## A computational survey of maximum atomic spin moment, density of states near the Fermi level and work function in films with (111) faces

Calculated values of the maximum atomic spin moment, density of states near the Fermi level and work function are presented for 6 films with (111) faces. The calculations were carried out with VASP 6.6.1 at the r2SCAN level. Structural relaxation was carried out beforehand at the PBEsol level.

| crystal | crystal structure | film | max. spin moment of an atom (μB) | DOS within 0.2 eV of the Fermi level (states/eV per atom) | work function (eV) |
|---|---|---|---|---|---|
| MnPt3(111) | – | 9 Å, Mn at the surface | 4.172 | 0.833 | 5.2 |
| FeNi3(111) | Cu3Au type | 8.1 Å | 3.161 | 0.577 | 5.1 |
| Co3Pt(111) | Cu3Au type | 4.2 Å | 2.072 | 0.866 | 5.0 |
| Fe3Pt(111) | Cu3Au type | 8.5 Å | 3.101 | 1.109 | 5.0 |
| Ni(111) | fcc | 18.0 Å | 0.786 | 1.168 | 4.9 |
| FePd3(111) | Cu3Au type | 4.4 Å | 3.508 | 0.906 | 5.0 |

Of the crystals considered, MnPt3(111) has the largest work function, at 5.2 eV, whereas Ni(111) has the smallest, at 4.9 eV. In broad terms, the work function tends to be smaller where the density of states near the Fermi level is higher. Comparing MnPt3(111) with FeNi3(111) illustrates a departure from the trend. With a density of states near the Fermi level of 0.833 states/eV per atom against 0.577 states/eV per atom, MnPt3(111) might be expected to follow the pattern, yet its work function of 5.2 eV is larger than the 5.1 eV found for FeNi3(111).